### Point defects in crystals that contain oxygen and their calculated change in volume per atom, gap between filled and empty levels and substitution energy

For 7 point defects in crystals that contain oxygen, we calculated the change in volume per atom, gap between filled and empty levels and substitution energy with r2SCAN, using the unnamed plane-wave code, and collect the results in the following table.

```json
[
  {"crystal": "Ta2O5", "crystal structure": "Cmmm", "defect": "Ti-doped, +0.8% biaxial strain in the (001) plane, cell of 42 atoms", "change in volume (%)": -0.189, "gap between filled and empty levels (eV)": 0.000, "substitution energy (eV)": 2.2},
  {"crystal": "Mg3Nb6O11", "crystal structure": "P-3m1", "defect": "As-doped, cell of 40 atoms", "change in volume (%)": 3.491, "gap between filled and empty levels (eV)": 0.000, "substitution energy (eV)": 6.2},
  {"crystal": "PbTiO3", "crystal structure": "P4mm", "defect": "Sr-doped, cell of 40 atoms", "change in volume (%)": 6.462, "gap between filled and empty levels (eV)": 0.000, "substitution energy (eV)": 5.9},
  {"crystal": "TiO2", "crystal structure": "Pbcn", "defect": "N-doped, cell of 24 atoms", "change in volume (%)": 1.060, "gap between filled and empty levels (eV)": 1.479, "substitution energy (eV)": 5.0},
  {"crystal": "MgZn5O6", "crystal structure": "P3m1", "defect": "Ag-doped, cell of 36 atoms", "change in volume (%)": 1.534, "gap between filled and empty levels (eV)": 0.000, "substitution energy (eV)": 4.2},
  {"crystal": "Zn3Al2SnO8", "crystal structure": "Cm", "defect": "Si-doped, cell of 28 atoms", "change in volume (%)": 0.498, "gap between filled and empty levels (eV)": 0.000, "substitution energy (eV)": 2.9},
  {"crystal": "BaTiO3", "crystal structure": "R3m", "defect": "Si-doped, cell of 35 atoms", "change in volume (%)": 6.131, "gap between filled and empty levels (eV)": 1.192, "substitution energy (eV)": 10.1}
]
```

Looking down the table, one sees that the change in volume per atom mostly follows the substitution energy: crystals with a higher substitution energy usually have a larger change in volume per atom. As-doped Mg3Nb6O11 is an exception to this trend: its substitution energy is higher than that of Sr-doped PbTiO3 (6.2 eV against 5.9 eV), yet its change in volume per atom is smaller (3.491 % against 6.462 %). Averaged over the 3 crystals that contain titanium, the substitution energy is 7.0 eV. For the others, the mean is 3.9 eV. Among the crystals in the table, Si-doped BaTiO3 has the highest substitution energy (10.1 eV) and Ti-doped Ta2O5 has the lowest substitution energy (2.2 eV). We consider neutral defects only, and their energies are for atoms exchanged with the pure elements.